Point defects in crystals that contain mercury and their change in volume per atom, maximum gap near the Fermi level and distance to the site's neighbours

This table gives change in volume per atom, maximum gap near the Fermi level and distance to the site's neighbours for 9 point defects in crystals that contain mercury. The values are not measured. They were calculated with r2SCAN, using VASP.

```
crystal     crystal structure                      defect  change in volume (%)  max. gap near the Fermi level (eV)  mean distance to neighbours (Å)
CdHg2Te3                 Imm2  Bi-doped, cell of 30 atoms                  2.50                                 0.5                           3.0472
Cd3Hg2Te5                 R3m  Bi-doped, cell of 30 atoms                  2.43                                 0.3                           3.0737
Zn3CdHgS5                 R3m                    11.1% Ga                  1.73                                 0.7                           2.3622
Zn3HgSe2S2               Pmm2   P-doped, cell of 32 atoms                  0.03                                 1.1                           2.3116
Al2Hg3S6                   R3  Mg-doped, cell of 33 atoms                 −0.04                                 1.5                           2.4713
Cd3HgS4                 P-43m  Al-doped, cell of 32 atoms                 −0.76                                 1.2                           2.2888
MgCdHgS3                 P3m1  Ga-doped, cell of 24 atoms                 −0.84                                 1.2                           2.3132
CdHg5Te6                   P1                    8.33% Bi                 −0.90                                 0.6                           2.9452
HgCdTe2                 P-4m2  Li-doped, cell of 32 atoms                 −1.31                                 0.5                           2.7309
```

Of all crystals in the table, Bi-doped Cd3Hg2Te5 has the largest distance to the site's neighbours and Al-doped Cd3HgS4 the smallest. When the crystals are compared by maximum gap near the Fermi level, those with a larger maximum gap near the Fermi level mostly have a smaller distance to the site's neighbours. The tendency does not hold for Mg-doped Al2Hg3S6 and P-doped Zn3HgSe2S2. For Mg-doped Al2Hg3S6, the maximum gap near the Fermi level is 1.5 eV and the distance to the site's neighbours is 2.4713 Å. For P-doped Zn3HgSe2S2, they are 1.1 eV and 2.3116 Å. So Mg-doped Al2Hg3S6 has the larger maximum gap near the Fermi level but the larger distance to the site's neighbours. For the 5 crystals that contain sulfur, the mean distance to the site's neighbours is 2.3494 Å, compared with 2.9493 Å for the others.